**Degree of spin polarisation near the Fermi level and maximum atomic spin moment for crystals of three elements**

For this exercise, 10 crystals of three elements were calculated with vdW-DF-cx in SIESTA, and the table gives their degree of spin polarisation near the Fermi level and maximum atomic spin moment. The crystal structures used here had been relaxed beforehand with PBE.

\begin{tabular}{lrr}
\hline
crystal & degree of spin polarisation (\%) & max. spin moment of an atom (μB) \\
\hline
MnCoB8 (P2/m) & 3.50 & 0.538 \\
Co2NiRu3 (P-3m1) & 6.62 & 1.044 \\
Mn3CoSi4 (R3) & 9.02 & 0.488 \\
TiCrN2 (P3m1) & 18.34 & 2.062 \\
Ta3Mn3Sb2 (Pmm2) & 28.22 & 2.315 \\
SrRuO3 (Imma) & 29.48 & 1.230 \\
AlCoCu2 (Cmmm) & 47.30 & 1.369 \\
Co3NiB2 (Fmm2) & 50.45 & 0.784 \\
Fe3Ni4Hg (Pmmm) & 55.40 & 2.830 \\
TiFe3O6 (R3) & 61.44 & 3.553 \\
\hline
\end{tabular}

Of the crystals in the table, TiFe3O6 has the highest degree of spin polarisation near the Fermi level, 61.44 %, and MnCoB8 the lowest, 3.50 %. Crystals with a larger maximum atomic spin moment mostly have a higher degree of spin polarisation near the Fermi level as well. Not every pair follows this. Although TiCrN2 has a larger maximum atomic spin moment than Co3NiB2 (2.062 μB against 0.784 μB), its degree of spin polarisation near the Fermi level is lower (18.34 % against 50.45 %). Averaged over the 3 crystals that contain manganese, the degree of spin polarisation near the Fermi level is 13.58 %, against 38.43 % for the remaining crystals.